### Table of maximum shift of a host atom, outward shift of the neighbours and defect formation energy for point defects in crystals that contain aluminium

We calculate the maximum shift of a host atom, outward shift of the neighbours and defect formation energy of 10 point defects in crystals that contain aluminium with r2SCAN in VASP 6.6.1, and the table below gives the results.

| crystal | crystal structure | defect | max. shift of a host atom (Å) | mean outward shift of neighbours (Å) | defect formation energy (eV) |
|---|---|---|---|---|---|
| AlBN2 | R3m | B-on-Al antisite, cell of 64 atoms | 0.191 | −0.19 | 0.273 |
| YSc4Al2N7 | Cm | Sc vacancy (site 4 of 4), cell of 41 atoms | 0.744 | 0.16 | 9.587 |
| Al2AsP | P3m1 | Al vacancy (site 5 of 6), cell of 47 atoms | 0.285 | 0.08 | 5.069 |
| Al2GaAs3 | P3m1 | As-on-Ga antisite, cell of 24 atoms | 0.185 | 0.13 | 2.347 |
| GaAlAs2 | P3m1 | Al vacancy (site 1 of 4), cell of 47 atoms | 0.151 | −0.11 | 4.338 |
| AlBSb2 | R3m | B vacancy, cell of 27 atoms | 1.583 | −0.19 | −0.587 |
| Al3Pt2 | P-3m1 | Al vacancy (6-fold site), cell of 29 atoms | 0.043 | −0.04 | 2.437 |
| Ti6Al16Ir7 | Fm-3m | Ti-on-Ir antisite (site 2 of 2), cell of 29 atoms | 0.275 | 0.06 | 3.889 |
| Al5InP6 | P3m1 | Al vacancy (site 1 of 5), cell of 47 atoms | 0.347 | 0.04 | 4.986 |
| NbAl6W | Cmmm | Al vacancy (site 3 of 3), cell of 31 atoms | 0.074 | −0.03 | 0.565 |

Sorting the rows by outward shift of the neighbours shows that the defect formation energy mostly grows along with it, so a larger outward shift of the neighbours tends to mean a higher defect formation energy. The tendency does not hold for the As-on-Ga antisite in Al2GaAs3 and the Al vacancy in GaAlAs2. Although the As-on-Ga antisite in Al2GaAs3 has the larger outward shift of the neighbours of the two, 0.13 Å against −0.11 Å, its defect formation energy of 2.347 eV is lower than the 4.338 eV of the Al vacancy in GaAlAs2.